Progress table: band gap, lattice parameter a, density and formation energy of crystals with the cubic perovskite structure that contain hydrogen

Below are the band gap, lattice parameter a, density and formation energy for 6 crystals with the cubic perovskite structure that contain hydrogen. I obtained every value from LAK calculations run in VASP.

| crystal | band gap (eV) | a (Å) | density (g/cm³) | formation energy (eV/atom) |
|---|---|---|---|---|
| CsCaH3 | 3.8 | 4.608 | 2.987 | -0.537 |
| CsSrH3 | 3.3 | 4.873 | 3.207 | -0.514 |
| LiSrH3 | 2.6 | 3.817 | 2.913 | -0.611 |
| CsBaH3 | 2.6 | 5.192 | 3.242 | -0.430 |
| CsZnH3 | 0.0 | 4.170 | 4.612 | -0.034 |
| CsCdH3 | 0.0 | 4.383 | 4.897 | -0.116 |

On the whole, a higher density is mostly found in the crystals whose formation energy is higher. I note an exception in CsZnH3 compared with CsCdH3: its formation energy is higher (-0.034 eV/atom versus -0.116 eV/atom), while its density is lower (4.612 g/cm³ versus 4.897 g/cm³). For the series CsCaH3 2.987 g/cm³, CsSrH3 3.207 g/cm³, CsBaH3 3.242 g/cm³, in which a single element moves down its group, each step gives a larger value of density. I find the highest density for CsCdH3, at 4.897 g/cm³, and the lowest density for LiSrH3, at 2.913 g/cm³.